In the table that follows, 10 crystals that contain bismuth are listed together with their volume per atom and shear modulus, as calculated with PBEsol in VASP.

| crystal | volume per atom (Å³) | shear modulus (GPa) |
|---|---|---|
| GaInBi2 (P3m1) | 34.759 | 16.92 |
| Al2GaBi3 (P3m1) | 31.918 | 21.90 |
| Ga2BiAs (P3m1) | 26.992 | 25.34 |
| Mg3BiSb (C2/m) | 26.660 | 17.60 |
| SrCa2BiN (P4/mmm) | 24.523 | 45.80 |
| PdBi (NiAs type) | 22.098 | 26.07 |
| NiBiSe (P2_13) | 19.387 | 45.84 |
| LuBi2BrO4 (P4/mmm) | 16.715 | 43.42 |
| GaNi2Bi (Pmc2_1) | 15.866 | 40.37 |
| Rb2BiAsO6 (Fm-3m) | 13.566 | 83.59 |

As a rule, though not without exceptions, the crystals with the higher shear moduli are those with the smaller volumes per atom. The tendency does not hold for SrCa2BiN and GaNi2Bi. Here SrCa2BiN has the higher shear modulus (45.80 GPa, against 40.37 GPa for GaNi2Bi), but its volume per atom, 24.523 Å³, is larger than the 15.866 Å³ found for GaNi2Bi. Among the crystals listed, Rb2BiAsO6 has the highest shear modulus, at 83.59 GPa, whereas the lowest shear modulus, 16.92 GPa, belongs to GaInBi2. When the 4 crystals that contain gallium are taken separately, their shear moduli average 26.13 GPa. The other crystals average 43.72 GPa. Whether each of these crystals can actually be made is not established by such calculations. Some are known only as computed structures.